Here are 13 point defects in crystals that contain germanium. For each I give the maximum gap near the Fermi level and maximum shift of a host atom as I calculated them at the PBEsol level with VASP.

```
crystal	crystal structure	defect	max. gap near the Fermi level (eV)	max. shift of a host atom (Å)
Si3Ge2SnN8	Pm	Si vacancy (site 1 of 3), cell of 27 atoms	1.27	0.88
HfGeO4	Cmmm	Ge vacancy, cell of 23 atoms	2.63	0.63
HfSi2GeO8	I-4	Si vacancy (site 1 of 2), cell of 23 atoms	2.74	0.38
MgZnGe2O6	R3	Ge vacancy (site 1 of 2), cell of 39 atoms	2.64	0.32
Si2GeSn3N8	Pm	Sn vacancy (site 2 of 3), cell of 27 atoms	0.44	0.29
ZrGeO4	Cmmm	Zr-on-Ge antisite, cell of 24 atoms	2.08	0.26
ZnCu2GeS4	I-42m	Ge vacancy, cell of 31 atoms	0.40	0.19
Si2GeN4	Cc	N vacancy (site 4 of 4), cell of 27 atoms	1.22	0.17
MgGeN2	R3m	Ge-on-Mg antisite, cell of 28 atoms	0.35	0.15
Si3Ge3N8	Pm	N vacancy (site 3 of 8), cell of 27 atoms	1.01	0.15
Si5GeN8	I-4	Ge-on-Si antisite (site 1 of 2), cell of 28 atoms	3.57	0.09
SiGeO4	Pmmm	Si-on-Ge antisite (site 2 of 2), cell of 36 atoms	3.01	0.08
Si3GeO8	Cmmm	Ge-on-Si antisite (site 1 of 2), cell of 24 atoms	3.73	0.08
```

As far as I can tell, knowing the maximum gap near the Fermi level of a crystal in this set tells you little about its maximum shift of a host atom. The spread in maximum gap near the Fermi level is set by the Ge-on-Si antisite in Si3GeO8, at 3.73 eV, and the Ge-on-Mg antisite in MgGeN2, at 0.35 eV. The 6 crystals that contain oxygen have a mean maximum gap near the Fermi level of 2.81 eV. For the others it is 1.18 eV.